Listed below are 9 crystals that contain carbon. Their net spin moment per atom and formation energy were calculated in VASP with PBE+U. Mean atomic mass comes from the formula alone.

| crystal | structure | mean atomic mass (u) | net moment per atom (μB) | formation energy (eV/atom) |
|---|---|---|---|---|
| Cd3FeC4O12 | P-1 | 31.66 | 0.200 | −1.77 |
| FePbCO4 | Cmce | 48.44 | 0.000 | −1.65 |
| Gd3Mn2C6 | P6_3/m | 59.43 | 1.696 | −0.23 |
| Gd2FeC4 | Ibam | 59.77 | 2.004 | −0.23 |
| EuMn2C2 | Fddd | 57.17 | 1.035 | −0.04 |
| Eu3MnCoC6 | P6_3/m | 58.35 | 1.658 | 0.07 |
| EuCo4C4 | P4_2/nmc | 48.42 | 0.000 | 0.33 |
| EuPd2C2 | Fddd | 77.76 | 1.407 | 0.49 |
| Eu2Au5C4 | Fmmm | 121.53 | 1.280 | 0.94 |

Crystals with a larger net spin moment per atom mostly have a higher mean atomic mass. For Gd3Mn2C6 the net spin moment per atom is larger than for Eu2Au5C4 (1.696 μB, 1.280 μB), but the mean atomic mass is lower (59.43 u, 121.53 u).